### Calculated lattice parameter b and lattice parameter c for crystals of space group Pnma that contain iridium

Listed below are 8 crystals of space group Pnma that contain iridium together with their lattice parameter b and lattice parameter c. The values come from PBEsol calculations performed in VASP. Of the quantities listed, the mean atomic mass is the one determined by the formula and not by the calculations.

```
crystal  mean atomic mass (u)   b (Å)  c (Å)
ZrIrSi                 103.84  3.9438   7.37
TiIrSi                  89.39  3.8449   7.19
MnIrSi                  91.75  3.8269   7.19
NbIrSi                 104.40  3.7814   7.26
TaIrSi                 133.75  3.7796   7.26
IrGe                   132.43  3.5614   6.25
IrSi                   110.15  3.2425   6.26
GaIr                   130.97  2.8950   6.45
```

The largest lattice parameter c in the table belongs to ZrIrSi (7.37 Å), and the smallest to IrGe (6.25 Å). Taken as a whole, the entries with a larger lattice parameter b also show a larger lattice parameter c in most cases. A case that does not fit is the comparison of TiIrSi (lattice parameter b 3.8449 Å, lattice parameter c 7.19 Å) with NbIrSi (lattice parameter b 3.7814 Å, lattice parameter c 7.26 Å), where the larger lattice parameter b is accompanied by a smaller lattice parameter c.